Calculations with PBEsol in GPAW were performed for 10 point defects in crystals that contain molybdenum, and the resulting change in volume per atom, distance to the site's neighbours, density of states near the Fermi level and substitution energy are collected in the table below.

| crystal | crystal structure | defect | change in volume (%) | mean distance to neighbours (Å) | DOS within 0.4 eV of the Fermi level (states/eV per atom) | substitution energy (eV) |
|---|---|---|---|---|---|---|
| MoC | P6_3/mmc | V-doped, cell of 32 atoms | -0.595 | 2.15 | 0.460 | 0.27 |
| MoGe2 | I4/mmm | W-doped, +1% biaxial strain in the (001) plane, cell of 27 atoms | 0.027 | 2.71 | 0.251 | 0.63 |
| MoSiGe | I4mm | W-doped, cell of 27 atoms | 0.091 | 2.66 | 0.183 | 0.55 |
| ZrMo2 | cubic Laves | W-doped, cell of 24 atoms | 0.136 | 2.67 | 0.613 | 0.01 |
| Ta3Mo2C5 | C2/m | Zr-doped, cell of 30 atoms | 0.936 | 2.26 | 0.355 | -0.78 |
| Mo5SiB2 | I4/mcm | In-doped, cell of 32 atoms | 2.175 | 2.70 | 0.630 | 3.30 |
| AlMoB | Cmcm | Pb-doped, cell of 30 atoms | 2.610 | 2.55 | 0.256 | 3.12 |
| MoN | P6_3mc | S-doped, cell of 32 atoms | 2.764 | 2.35 | 0.433 | 1.70 |
| HfMoC | P31m | Si-doped, cell of 27 atoms | 3.527 | 2.62 | 0.589 | 2.53 |
| NbMoB4 | Pmmm | Cl-doped, cell of 24 atoms | 6.741 | 2.22 | 0.390 | 6.64 |

The distance to the site's neighbours ranges from 2.15 Å for V-doped MoC to 2.71 Å for W-doped MoGe2. In this set of crystals, the distance to the site's neighbours shows no clear dependence on the change in volume per atom. For the 3 crystals that contain carbon, the mean distance to the site's neighbours is 2.34 Å. For the remaining crystals it is 2.55 Å. The energies listed apply to neutral defects, where atoms are exchanged with the pure elements.